Calculations with LDA in VASP 6.6.1 supplied the defect formation energy and maximum gap near the Fermi level shown here for 7 point defects in crystals that contain fluorine.

```
crystal,crystal structure,defect,defect formation energy (eV),max. gap near the Fermi level (eV)
NiPtF6,R-3,"Pt vacancy, cell of 31 atoms",4.905,0.23
Na2FeCoF6,C2/m,"F vacancy (next to 2 Co), cell of 29 atoms",4.418,0.30
Tl4GeSnF12,P-3m1,"F vacancy (next to 1 Sn), cell of 35 atoms",4.585,1.64
Cs2YAgF6,Fm-3m,"Y-on-Ag antisite, cell of 40 atoms",-2.164,2.80
MgZnF4,Cmmm,"Zn-on-Mg antisite, cell of 24 atoms",3.959,4.35
Sr2CaF6,P-3m1,"Sr-on-Ca antisite, cell of 36 atoms",0.086,6.93
SrF2,fluorite,"Sr vacancy, cell of 23 atoms",2.222,7.04
```

As a rule, though not always, the entries with a larger maximum gap near the Fermi level show a lower defect formation energy. The Sr vacancy in SrF2 and the Y-on-Ag antisite in Cs2YAgF6 run against this tendency: the Sr vacancy in SrF2 has the larger maximum gap near the Fermi level of the two (7.04 eV against 2.80 eV), yet its defect formation energy is higher (2.222 eV against −2.164 eV). Among all entries, the Sr vacancy in SrF2 shows the largest maximum gap near the Fermi level (7.04 eV) and the Pt vacancy in NiPtF6 the smallest (0.23 eV). All defects are neutral. Their energies refer to atoms exchanged with the pure elements.